Crystals that contain gallium: mean nearest-neighbour distance, lattice thermal conductivity at 300 K, density and minimum direct gap

Below are the mean nearest-neighbour distance, lattice thermal conductivity at 300 K, density and minimum direct gap of 11 crystals that contain gallium, all computed with r2SCAN using the unnamed code.

```
crystal    structure  mean nearest-neighbour distance (Å)  lattice thermal conductivity at 300 K (W/(m K))  density (g/cm³)  minimum direct gap (eV)
Al5GaAs6        P3m1                                2.457                                            52.43            3.959                      1.8
Ga4AsP3         P3m1                                2.375                                            49.80            4.447                      1.4
GaAlN2        Pmn2_1                                1.899                                           138.18            4.756                      3.5
Ga3AlAs4        P3m1                                2.452                                            35.31            4.881                      1.1
AlGaInAs3       P3m1                                2.482                                            21.36            4.900                      0.6
Ga2Se3          Imm2                                2.381                                             7.65            4.939                      1.2
Al2Ga3Sb5       Imm2                                2.659                                            36.76            4.976                      1.0
AlGaInSb3       Imm2                                2.700                                            16.46            5.136                      0.6
Ga5Sb2As3       Imm2                                2.489                                            19.53            5.412                      0.3
ZnGaAgSe3         Cm                                2.445                                             2.49            5.495                      0.6
ScGaIn2O6      P-6m2                                2.032                                            13.20            6.012                      2.7
```

A larger mean nearest-neighbour distance tends to go with a smaller minimum direct gap. Al5GaAs6 goes against this: its mean nearest-neighbour distance is larger than that of Ga2Se3 (2.457 Å against 2.381 Å), yet its minimum direct gap is larger (1.8 eV against 1.2 eV). Of all entries, GaAlN2 has the largest minimum direct gap (3.5 eV) and Ga5Sb2As3 the smallest minimum direct gap (0.3 eV). The 3 crystals that contain antimony have a mean minimum direct gap of 0.6 eV, the others one of 1.6 eV. The mean nearest-neighbour distance of Al5GaAs6 and of Ga5Sb2As3 is almost equal, 2.457 Å and 2.489 Å, yet the minimum direct gap differs clearly, 1.8 eV against 0.3 eV.